## Computed minimum direct gaps for a set of crystals of space group P1

This table contains calculated minimum direct gaps for 11 crystals of space group P1. Method: mBJ. Code: VASP. Crystal structures were relaxed beforehand with r2SCAN. Mean atomic mass: computed from the formula, independent of the calculations.

| crystal | mean atomic mass (u) | minimum direct gap (eV) |
|---|---|---|
| Si3CO8 | 18.7 | 9.19 |
| ZrHf3O8 | 62.9 | 5.23 |
| CdSiGeSnO7 | 40.3 | 4.50 |
| Mg3Si2Ge2SnN8 | 31.6 | 2.63 |
| Li2ZnGeTe2Se2 | 70.6 | 2.09 |
| Al3In5N8 | 47.9 | 1.78 |
| Ag4SiGeS6 | 60.4 | 1.77 |
| ZnAu2GeTe2Se2 | 118.1 | 1.47 |
| ZnAg2GeTe2Se2 | 95.9 | 0.98 |
| ZnCu2GeTe2Se2 | 84.8 | 0.53 |
| ZnCu2SnSe3S | 72.5 | 0.46 |

The table shows a broad inverse relation between mean atomic mass and minimum direct gap: a higher mean atomic mass usually accompanies a smaller minimum direct gap. Counter to this, ZnAu2GeTe2Se2 combines a higher mean atomic mass than ZnCu2SnSe3S (118.1 u against 72.5 u) with a larger minimum direct gap (1.47 eV against 0.46 eV). In the series ZnCu2GeTe2Se2 0.53 eV, ZnAg2GeTe2Se2 0.98 eV, ZnAu2GeTe2Se2 1.47 eV, only one element changes, descending its group, and the minimum direct gap rises at every step.

These results do not establish that every crystal listed can be made. Some of the crystals exist only on paper.